This table holds calculated maximum atomic spin moments for 6 crystals of two elements. The calculations were done in PySCF 2.15.1 at the PBE level. Mind that the mean atomic mass is not calculated here. It is fixed by the chemical formula.

```
crystal	structure	mean atomic mass (u)	max. spin moment of an atom (μB)
GdCo5	P6/mmm	75.32	6.71
NdN	rock salt	79.12	3.14
FeCu3	P4/mmm	61.62	2.75
FeSn	P6/mmm	87.28	2.22
FeMo	CsCl type	75.90	2.14
FeGe	P6/mmm	64.24	1.59
```

The maximum atomic spin moment ranges from 1.59 μB for FeGe to 6.71 μB for GdCo5. Knowing the maximum atomic spin moment of a crystal in this table tells little about its mean atomic mass.